**Minimum direct gaps of crystals of space group P2_1/c**

Here we give the minimum direct gaps of 11 crystals of space group P2_1/c. The values come from mBJ calculations in VASP. The atomic positions and cells had been relaxed with PBE before these runs. Note one point about the mean atomic mass. It is taken from the formula, not calculated.

| crystal | minimum direct gap (eV) | mean atomic mass (u) |
|---|---|---|
| Li2ZnO2 | 4.0 | 22 |
| ZrO2 | 4.7 | 41 |
| Mg3P2O8 | 8.1 | 20 |
| Ca3WO6 | 4.3 | 40 |
| WO3 | 2.1 | 58 |
| La2MgTiO6 | 4.0 | 45 |
| Cs2Se | 3.5 | 115 |
| Mg3As2O8 | 6.1 | 27 |
| Na2ZnO2 | 3.8 | 29 |
| ZnAg2O2 | 0.6 | 63 |
| Sr2ZnWO6 | 4.3 | 52 |

Mg3P2O8 has the largest minimum direct gap in the table, 8.1 eV. ZnAg2O2 has the smallest, 0.6 eV. The table shows a trend. When the minimum direct gap is larger, the mean atomic mass is mostly lower. Among the departures from this tendency is ZrO2. Its minimum direct gap of 4.7 eV exceeds the 4.0 eV of Li2ZnO2, whereas its mean atomic mass (41 u) is higher than the 22 u found for Li2ZnO2.